### Data for crystals that contain oxygen: calculated density and formation energy

This table collects calculated density and formation energy for 12 crystals that contain oxygen. The method throughout is PBE, and the program is Quantum ESPRESSO.

| crystal | structure | density (g/cm³) | formation energy (eV/atom) |
|---|---|---|---|
| Ag3AsO4 | P-43n | 6.37 | -0.588 |
| PtRhO4 | Pmmm | 9.12 | -0.604 |
| KSbSO2 | P4mm | 3.79 | -1.027 |
| Cd2Sb2O7 | Fd-3m | 6.75 | -1.277 |
| VRuO3 | R3c | 6.59 | -1.572 |
| TiPbSO2 | P4/mmm | 6.75 | -1.727 |
| CrW2O9 | Cmmm | 5.34 | -1.796 |
| Ba2Cl2O | Cmmm | 4.16 | -2.496 |
| Ta3NbO8 | P2/m | 8.80 | -2.564 |
| LuAlO3 | R32 | 7.55 | -3.194 |
| YAlO3 | Pnma | 5.20 | -3.304 |
| Y2O3 | Ia-3 | 4.95 | -3.594 |

For these crystals the density and the formation energy appear unrelated, at least in any way that is clear from the table. As a rule, PBE overestimates volumes slightly compared with measurement, so the densities come out slightly low.